## Minimum direct gap and ionisation energy of films with (11-20) faces

Below are 12 films with (11-20) faces, each with its minimum direct gap and ionisation energy as calculated with LDA in VASP. Structure relaxation was done separately, with PBEsol.

| crystal | crystal structure | film | minimum direct gap (eV) | ionisation energy (eV) |
|---|---|---|---|---|
| VAlC2(11-20) | R3m | 6.5 Å | 0.7 | 4.7 |
| TlSbPBr(11-20) | R3m | 6.0 Å | 1.0 | 5.2 |
| GaSb(11-20) | wurtzite | 12.9 Å | 0.8 | 4.8 |
| Zn2SeS(11-20) | P3m1 | 3.9 Å | 2.9 | 6.3 |
| AlGaSbAs(11-20) | P3m1 | 4.2 Å | 1.6 | 5.6 |
| Al2CS(11-20) | R3m | 3.4 Å | 1.7 | 5.0 |
| AlP(11-20) | wurtzite | 5.8 Å | 1.5 | 5.9 |
| BaTlSiH(11-20) | P3m1 | 11.3 Å | 0.7 | 3.9 |
| Si2GeSn(11-20) | P3m1 | 8.1 Å, H-capped | 1.5 | 4.8 |
| AgInTe2(11-20) | P3m1 | 9.1 Å | 0.8 | 5.3 |
| AlInSbAs(11-20) | R3m | 4.3 Å | 1.5 | 5.4 |
| SiGe(11-20) | P3m1 | 7.9 Å, H-capped | 1.1 | 4.7 |

Crystals with a higher ionisation energy mostly have a larger minimum direct gap too. AgInTe2(11-20) and Si2GeSn(11-20) go against this. AgInTe2(11-20) has the higher ionisation energy, 5.3 eV to 4.8 eV, while its minimum direct gap of 0.8 eV is smaller than the 1.5 eV of Si2GeSn(11-20). The ionisation energy ranges from 3.9 eV for BaTlSiH(11-20) up to 6.3 eV for Zn2SeS(11-20). Split the table: 3 crystals contain silicon. Their mean ionisation energy is 4.5 eV, against 5.4 eV for the rest.